Listed below are the calculated work function and density of states near the Fermi level of 17 sheets that contain niobium. The calculations were done with PBE in CP2K 2026.2. Before these calculations, the structures were relaxed with a different method, PBE+D3(BJ).

```
crystal                    form  work function (eV)  DOS within 0.2 eV of the Fermi level (states/eV per atom)
TaNbPdSe6              2 layers                 5.2                                                      0.180
NbCoTe2            single layer                 4.4                                                      0.804
NbWSe4                 2 layers                 5.4                                                      0.540
TaNbPdS6               2 layers                 5.7                                                      0.155
NbS2                   2 layers                 6.2                                                      0.818
NbCrS4             single layer                 6.0                                                      0.352
NbSnS4                 4 layers                 5.8                                                      0.426
NbMoSe4                2 layers                 5.5                                                      0.624
NbWTe4             single layer                 4.6                                                      0.255
Nb2NiS5                2 layers                 5.5                                                      0.216
NbO2               single layer                 7.5                                                      0.720
Nb3Se2S4               2 layers                 5.9                                                      0.839
NbSbS4                 3 layers                 5.6                                                      0.174
NbSe2      parallel, Se over Se                 5.6                                                      0.871
NbVSnS6            single layer                 5.9                                                      0.380
Nb4FeSe8           single layer                 5.5                                                      0.422
HfNbS4             single layer                 5.4                                                      0.408
```

- Of all entries, NbSe2 shows the highest density of states near the Fermi level, at 0.871 states/eV per atom, while TaNbPdS6 shows the lowest density of states near the Fermi level, at 0.155 states/eV per atom.
- For these crystals, the density of states near the Fermi level and the work function appear to vary independently of each other.
- Although the density of states near the Fermi level of NbCoTe2 (0.804 states/eV per atom) is close to that of NbS2 (0.818 states/eV per atom), the two differ clearly in work function, with 4.4 eV and 6.2 eV.